The following table gives the density of states near the Fermi level, mean nearest-neighbour distance and Young's modulus for 6 crystals of three elements. These values come from r2SCAN+SOC calculations carried out in the unnamed code. No calculation enters the mean atomic mass, which is fixed by the chemical formula.

```
crystal   structure  DOS within 0.2 eV of the Fermi level (states/eV per atom)  mean atomic mass (u)  mean nearest-neighbour distance (Å)  Young's modulus (GPa)
AlIn2Sb3      P-3m1                                                        0.5                103.65                                2.946                     48
Y2InPb5      I4/mmm                                                        0.5                166.08                                3.382                     38
PdMoSi2      P4/mmm                                                        0.5                 64.64                                2.594                     71
PdRuSi2      P4/mmm                                                        0.4                 65.91                                2.556                    145
Y2Al5In      I4/mmm                                                        0.3                 53.44                                3.042                    152
Na2CdGe       F-43m                                                        0.0                 57.75                                3.009                     50
```

The Young's modulus mostly decreases as the mean atomic mass increases. The trend does not hold for PdRuSi2 and Na2CdGe. Although the mean atomic mass of PdRuSi2 is higher (65.91 u compared with 57.75 u), its Young's modulus is higher, at 145 GPa against 50 GPa. Of the crystals in the table, Y2Al5In has the highest Young's modulus (152 GPa) and Y2InPb5 the lowest Young's modulus (38 GPa).